# Calculated minimum direct gap and formation energy of crystals that contain selenium

Listed are 10 crystals that contain selenium and their minimum direct gap and formation energy. The calculations used PBE and were carried out in Quantum ESPRESSO 7.5. The mean atomic mass is not a calculated result. It follows from the chemical formula.

```
crystal              minimum direct gap (eV)  formation energy (eV/atom)  mean atomic mass (u)
SnPb6Te6Se (R3m)                       0.608                       -0.42                157.61
Pb5Se4S (Immm)                         0.435                       -0.57                138.39
Pb6TeSe2S3 (P4/mmm)                    0.225                       -0.52                135.41
Pb7Se3S4 (R3m)                         0.452                       -0.56                129.68
CdPbSe2 (R3m)                          1.167                       -0.49                119.39
Sn2SeS (Pmn2_1)                        1.016                       -0.44                 87.11
GeSnSe4 (I-4)                          1.400                       -0.28                 84.54
GeSe2 (Fdd2)                           1.549                       -0.26                 76.86
AlGa3Se6 (Cm)                          0.701                       -0.55                 71.00
Be4CdSe4S (Imm2)                       2.766                       -0.76                 49.64
```

The minimum direct gap ranges from 0.225 eV for Pb6TeSe2S3 to 2.766 eV for Be4CdSe4S. Crystals with a higher mean atomic mass tend to have a smaller minimum direct gap. Compare SnPb6Te6Se with Pb6TeSe2S3. With 157.61 u against 135.41 u, SnPb6Te6Se has the higher mean atomic mass. Its minimum direct gap, however, is larger, at 0.608 eV against 0.225 eV. Of the crystals listed, 5 contain lead. Their mean minimum direct gap is 0.577 eV, while the remaining crystals average 1.486 eV.